For 7 films that contain iodine we calculated the ionisation energy, electron affinity and band gap with LDA, using VASP, and collected the results in the table below. All crystal structures were first relaxed with PBEsol, and the calculations were then done on those structures.

```
crystal          crystal structure    film  ionisation energy (eV)  electron affinity (eV)  band gap (eV)
CsRbSiI5Br(010)               Imm2  15.9 Å                     5.8                   5.533          0.228
Mg2AsI(11-20)                 P3m1   6.2 Å                     5.1                   4.339          0.720
CsI3(010)                     Pnma  10.2 Å                     5.8                   4.007          1.757
PbI2(001)                   rutile   9.5 Å                     6.2                   4.114          2.075
Cs3I2Br(110)                P4/mmm  12.5 Å                     5.3                   1.777          3.485
BaIF(100)                   P4/nmm  13.8 Å                     5.4                   1.701          3.674
Li3ICl2(110)                I4/mmm  13.7 Å                     6.3                   1.815          4.531
```

Of the crystals listed, CsRbSiI5Br(010) has the largest electron affinity (5.533 eV) and BaIF(100) the smallest (1.701 eV). The electron affinity and the band gap mostly move in opposite directions: a larger electron affinity usually comes with a smaller band gap. Compare PbI2(001) with CsI3(010). Although PbI2(001) has the larger electron affinity (4.114 eV, against 4.007 eV), its band gap of 2.075 eV is larger than the 1.757 eV of CsI3(010).